Listed here are 11 crystals that contain arsenic together with their density, volume per atom and minimum direct gap, which were computed with LDA using Quantum ESPRESSO. The mean atomic mass needs no calculation of the crystal and is obtained from the formula alone.

| crystal | density (g/cm³) | mean atomic mass (u) | volume per atom (Å³) | minimum direct gap (eV) |
|---|---|---|---|---|
| CdAs2 (I4_122) | 6.082 | 87 | 23.9 | 0.80 |
| Ga3InAs2P2 (Amm2) | 5.041 | 67 | 22.1 | 0.51 |
| Ga2AsP (I-42d) | 4.902 | 61 | 20.8 | 1.16 |
| AlGa2As3 (I-4m2) | 4.885 | 65 | 22.2 | 0.87 |
| AlB2As3 (I-4m2) | 4.696 | 46 | 16.1 | 0.55 |
| LiAsO3 (R-3) | 4.622 | 26 | 9.3 | 3.90 |
| Al3In2As3P2 (R3m) | 4.260 | 60 | 23.3 | 0.83 |
| Al2BAs3 (I-4m2) | 4.175 | 48 | 19.2 | 0.81 |
| Al2InAsP2 (P3m1) | 3.795 | 51 | 22.3 | 1.10 |
| NaMgAs (P4/nmm) | 3.103 | 41 | 21.8 | 1.07 |
| Al4AsP3 (Amm2) | 2.779 | 34 | 20.6 | 1.28 |

The density is highest for CdAs2, at 6.082 g/cm³, and lowest for Al4AsP3, at 2.779 g/cm³. There is a general tendency for the density to be higher in crystals whose mean atomic mass is higher. The tendency does not hold for every pair. Al2InAsP2 has the higher mean atomic mass (51 u against 26 u for LiAsO3), yet its density of 3.795 g/cm³ is lower than that of LiAsO3, at 4.622 g/cm³. Density is the mean atomic mass over the volume per atom, so Al2InAsP2 can be less dense than LiAsO3 while having heavier atoms only if they take up more room. They do, at 22.3 Å³ per atom against 9.3 Å³. LDA usually gives volumes slightly smaller than measured, and so densities slightly too high.